Substitution energy, change in volume per atom, distance to the site's neighbours and density of states near the Fermi level for a set of gallium-doped crystals

Using VASP with PBEsol, the substitution energy, change in volume per atom, distance to the site's neighbours and density of states near the Fermi level were calculated for 12 gallium-doped crystals, and the table below gives the values.

```json
[
  {"crystal": "Ti3Sn", "crystal structure": "P6_3/mmc", "defect": "Ga-doped, cell of 24 atoms", "substitution energy (eV)": 0.1, "change in volume (%)": -1.465, "mean distance to neighbours (Å)": 2.8417, "DOS within 0.4 eV of the Fermi level (states/eV per atom)": 1.2},
  {"crystal": "IrO2", "crystal structure": "P4_2/mnm", "defect": "Ga-doped, cell of 24 atoms", "substitution energy (eV)": -2.6, "change in volume (%)": -0.584, "mean distance to neighbours (Å)": 1.9719, "DOS within 0.4 eV of the Fermi level (states/eV per atom)": 0.4},
  {"crystal": "YAl3", "crystal structure": "P6_3/mmc", "defect": "Ga-doped, cell of 24 atoms", "substitution energy (eV)": -0.2, "change in volume (%)": -0.172, "mean distance to neighbours (Å)": 2.9928, "DOS within 0.4 eV of the Fermi level (states/eV per atom)": 0.3},
  {"crystal": "NbAl12", "crystal structure": "Im-3", "defect": "Ga-doped, cell of 26 atoms", "substitution energy (eV)": 0.0, "change in volume (%)": -0.137, "mean distance to neighbours (Å)": 2.8489, "DOS within 0.4 eV of the Fermi level (states/eV per atom)": 0.5},
  {"crystal": "Ag3Au", "crystal structure": "Cu3Au type", "defect": "Ga-doped, cell of 32 atoms", "substitution energy (eV)": 0.0, "change in volume (%)": -0.094, "mean distance to neighbours (Å)": 2.8534, "DOS within 0.4 eV of the Fermi level (states/eV per atom)": 0.3},
  {"crystal": "Al2CoNi3", "crystal structure": "P4mm", "defect": "Ga-doped, cell of 24 atoms", "substitution energy (eV)": 0.4, "change in volume (%)": 0.093, "mean distance to neighbours (Å)": 2.4319, "DOS within 0.4 eV of the Fermi level (states/eV per atom)": 1.1},
  {"crystal": "AlAg", "crystal structure": "Pm", "defect": "Ga-doped, cell of 32 atoms", "substitution energy (eV)": 0.1, "change in volume (%)": 0.103, "mean distance to neighbours (Å)": 2.8475, "DOS within 0.4 eV of the Fermi level (states/eV per atom)": 0.3},
  {"crystal": "ZnNi2O4", "crystal structure": "I4_1/a", "defect": "Ga-doped, cell of 28 atoms", "substitution energy (eV)": -1.0, "change in volume (%)": 0.147, "mean distance to neighbours (Å)": 1.8780, "DOS within 0.4 eV of the Fermi level (states/eV per atom)": 0.5},
  {"crystal": "SnGeSiC", "crystal structure": "R3m", "defect": "Ga-doped, cell of 28 atoms", "substitution energy (eV)": 0.5, "change in volume (%)": 0.347, "mean distance to neighbours (Å)": 1.9883, "DOS within 0.4 eV of the Fermi level (states/eV per atom)": 0.1},
  {"crystal": "CaSi", "crystal structure": "Cmcm", "defect": "Ga-doped, cell of 32 atoms", "substitution energy (eV)": 0.1, "change in volume (%)": 0.733, "mean distance to neighbours (Å)": 2.5025, "DOS within 0.4 eV of the Fermi level (states/eV per atom)": 0.4},
  {"crystal": "PtSn", "crystal structure": "NiAs type", "defect": "Ga-doped, cell of 32 atoms", "substitution energy (eV)": 1.5, "change in volume (%)": 0.799, "mean distance to neighbours (Å)": 2.7789, "DOS within 0.4 eV of the Fermi level (states/eV per atom)": 0.4},
  {"crystal": "Co3NiSi8", "crystal structure": "Pm-3m", "defect": "Ga-doped, cell of 24 atoms", "substitution energy (eV)": 0.7, "change in volume (%)": 0.995, "mean distance to neighbours (Å)": 2.3645, "DOS within 0.4 eV of the Fermi level (states/eV per atom)": 0.3}
]
```

At one end of the range lies Ga-doped Co3NiSi8, with a change in volume per atom of 0.995 %. At the other lies Ga-doped Ti3Sn, with -1.465 %. Where the substitution energy is higher, the change in volume per atom is mostly larger too. Against this trend, Ga-doped Ti3Sn has a higher substitution energy than Ga-doped ZnNi2O4 (0.1 eV and -1.0 eV), but a change in volume per atom that is smaller, -1.465 % as opposed to 0.147 %. Taken on their own, the 3 crystals that contain silicon give a mean change in volume per atom of 0.692 %, against -0.146 % for the rest. Here the defects carry no charge, and their energies are taken with the pure elements as the source and sink of atoms.